## Formation energy, minimum optical phonon frequency, elastic constant C11 and elastic constant C12 for a set of crystals of four elements

This table gives formation energy, minimum optical phonon frequency, elastic constant C11 and elastic constant C12 for 11 crystals of four elements. None of these values are measured. They come from SevenNet-0 calculations carried out in SevenNet.

```
crystal,formation energy (eV/atom),min. optical phonon at Γ (cm⁻¹),C11 (GPa),C12 (GPa)
Ti2Ta2Co5Ni (P4/mmm),-0.2642,50,187,187.7
Zr4HfC2N3 (I4/mmm),-1.4362,80,392,197.7
V2CoRuSi2 (R-3m),-0.2407,110,181,162.1
KMnCuN2 (P-4m2),-0.0824,67,142,52.7
Li2TaBiO6 (R3),-1.9701,130,162,44.1
BaTi2SnO6 (Fm-3m),-2.6691,-226,271,108.7
AlIn2SbAs2 (P3m1),-0.2411,35,69,33.8
Al4SbAs2P (R3m),-0.4216,44,107,46.5
Ba2HgPdO4 (P4/mmm),-1.5638,16,119,42.0
TiCoNiSi6 (P3m1),-0.4048,87,204,138.7
La2TiBiO6 (R3),-2.7822,61,150,106.1
```

Looking at the formation energy column, the largest value is -0.0824 eV/atom for KMnCuN2 and the smallest is -2.7822 eV/atom for La2TiBiO6. Sorting the table by minimum optical phonon frequency does not bring the formation energy into any recognizable order. The 4 crystals that contain oxygen have a mean formation energy of -2.2463 eV/atom, compared with -0.4416 eV/atom for the others. Some entries in the phonon table are negative. Read these as imaginary frequencies, which tell us that the structure in its present form is not stable.